# Surface energy and mean nearest-neighbour distance computed for films with (110) faces that contain oxygen

The table lists the surface energy and mean nearest-neighbour distance of 10 films with (110) faces that contain oxygen, as calculated with SevenNet-0 in SevenNet 0.13.0.

| crystal | crystal structure | film | surface energy (J/m²) | mean nearest-neighbour distance (Å) |
|---|---|---|---|---|
| MgO(110) | rock salt | 14.9 Å | 2.14 | 2.080 |
| Al2O3(110) | C2/m | 8.6 Å | 1.73 | 1.770 |
| RuO2(110) | Pa-3 | 6.8 Å | 1.48 | 1.907 |
| NbBO4(110) | I4_1/amd | 8.9 Å | 1.21 | 1.580 |
| HfTi2N2O(110) | I4mm | 6.5 Å | 1.18 | 2.079 |
| IrO2(110) | rutile | 9.6 Å | 0.95 | 1.963 |
| LuVO4(110) | I4_1/amd | 7.5 Å | 0.79 | 1.821 |
| SiGeO4(110) | I4_1md | 4.3 Å | 0.75 | 1.751 |
| LaSO(110) | Cmce | 10.7 Å | 0.72 | 2.228 |
| Zn2SiO4(110) | I-42d | 5.0 Å | 0.66 | 1.721 |

The surface energy ranges from 0.66 J/m² for Zn2SiO4(110) to 2.14 J/m² for MgO(110). Sorting by the surface energy does not bring the mean nearest-neighbour distance into any recognisable order.